### Fermi velocity and elastic constant C11 in crystals of two elements

The Fermi velocity and elastic constant C11 shown here were calculated for 15 crystals of two elements with VASP 6.6.1 at the r2SCAN level.

```
crystal     structure  mean Fermi velocity (×10⁵ m/s)  C11 (GPa)
AuBi2        fluorite                          13.226         94
Mg2Cu    antifluorite                           9.892         80
Rh2P     antifluorite                           8.983        513
Rh2As    antifluorite                           8.139        382
GaP         rock salt                           8.088        185
TaIr3      Cu3Au type                           6.521        576
SnC         rock salt                           6.508        256
TaRh           P4/mmm                           6.340        406
TaCd3      Cu3Au type                           5.603        162
WS3         ReO3 type                           5.383        230
TiIn           P4/mmm                           4.020        188
Cd3Mo      Cu3Au type                           3.776        166
Pt3Ru      Cu3Au type                           3.451        396
Ti3Hg      Cu3Au type                           2.251        182
NiSe         P4_2/mmc                           1.625        154
```

TaIr3 and Mg2Cu mark the two ends of the range in elastic constant C11, with 576 GPa and 80 GPa. The table shows no clear relation between Fermi velocity and elastic constant C11. The Fermi velocity hardly separates TaIr3 (6.521 ×10⁵ m/s) from SnC (6.508 ×10⁵ m/s), while the elastic constant C11 does, with 576 GPa against 256 GPa. The mean elastic constant C11 is 434 GPa among the 3 crystals that contain rhodium and 222 GPa among the others.